### Table of maximum shift of a host atom and outward shift of the neighbours for aluminium vacancies in crystals that contain silver

Here is what I got for 9 aluminium vacancies in crystals that contain silver. The table lists their maximum shift of a host atom and outward shift of the neighbours, all calculated with PET-OMat-S in UPET.

```
crystal     crystal structure                                                                               defect  max. shift of a host atom (Å)  mean outward shift of neighbours (Å)
AlAg3              Cu3Au type                                                         Al vacancy, cell of 31 atoms                           0.01                                 -0.01
LiAlAg2               Heusler                                                         Al vacancy, cell of 31 atoms                           0.02                                 -0.01
Al3Ag                  P4/mmm  Al vacancy (next to 12 Al), −1% biaxial strain in the (001) plane, cell of 31 atoms                           0.06                                 -0.04
Al6Ag                    C2/m                                 Al vacancy (next to 3 Ag and 9 Al), cell of 27 atoms                           0.09                                 -0.05
Al5AgS8                 F-43m                                           Al vacancy (6-fold site), cell of 27 atoms                           0.14                                  0.03
TiAl2Ag                P4/mmm                                                         Al vacancy, cell of 31 atoms                           0.15                                 -0.02
AlGaAg2Te4                I-4                                                         Al vacancy, cell of 31 atoms                           0.26                                 -0.21
AlGaAg2Se4                I-4                                                         Al vacancy, cell of 31 atoms                           0.35                                 -0.16
AlCoAg                   I4mm                                                         Al vacancy, cell of 26 atoms                           0.38                                 -0.36
```

Of all the entries, the Al vacancy in AlCoAg comes out with the largest maximum shift of a host atom (0.38 Å), while the smallest maximum shift of a host atom belongs to the Al vacancy in AlAg3 (0.01 Å). In general, the maximum shift of a host atom goes down as the outward shift of the neighbours goes up. Where the outward shift of the neighbours is larger, the maximum shift of a host atom tends to be smaller. It doesn't hold for every pair. For the Al vacancy in Al5AgS8 I get an outward shift of the neighbours of 0.03 Å and a maximum shift of a host atom of 0.14 Å, for the Al vacancy in Al3Ag an outward shift of the neighbours of -0.04 Å and a maximum shift of a host atom of 0.06 Å, so the Al vacancy in Al5AgS8 has the larger outward shift of the neighbours but its maximum shift of a host atom is larger.